# Crystals that contain boron: mean nearest-neighbour distance, formation energy and band gap

The table lists the mean nearest-neighbour distance, formation energy and band gap of 14 crystals that contain boron. All values were calculated with PW91 in VASP 6.6.1.

| crystal | structure | mean nearest-neighbour distance (Å) | formation energy (eV/atom) | band gap (eV) |
|---|---|---|---|---|
| NaPt3B | P6/mmm | 2.292 | −0.4500 | 0.00 |
| AgPt3B | P6/mmm | 2.283 | −0.2097 | 0.00 |
| LiPt3B | P6/mmm | 2.275 | −0.5045 | 0.00 |
| SrAl2B2Se7 | R32 | 2.138 | −0.6444 | 1.86 |
| TiB | Pnma | 2.083 | −0.8323 | 0.00 |
| SrAl2B2S7 | R32 | 2.000 | −0.9335 | 2.42 |
| NiB | Cmcm | 1.946 | −0.2319 | 0.00 |
| MoB2 | P6_3/mmc | 1.938 | −0.4321 | 0.00 |
| BaSnB2O6 | R-3 | 1.590 | −2.5016 | 3.61 |
| SnPbB2O6 | R-3 | 1.576 | −2.0784 | 3.12 |
| SrSnB2O6 | R-3 | 1.573 | −2.5133 | 3.63 |
| SrAl2B2O7 | R32 | 1.557 | −2.9624 | 4.71 |
| CaSnB2O6 | R-3 | 1.557 | −2.5223 | 3.73 |
| MgSnB2O6 | R-3 | 1.531 | −2.4009 | 3.63 |

As a rule, a larger band gap goes with a smaller mean nearest-neighbour distance in this table. Not every pair follows the trend. For SrAl2B2Se7, the band gap is 1.86 eV and the mean nearest-neighbour distance is 2.138 Å. For MoB2, they are 0.00 eV and 1.938 Å. So SrAl2B2Se7 has the larger band gap but the larger mean nearest-neighbour distance.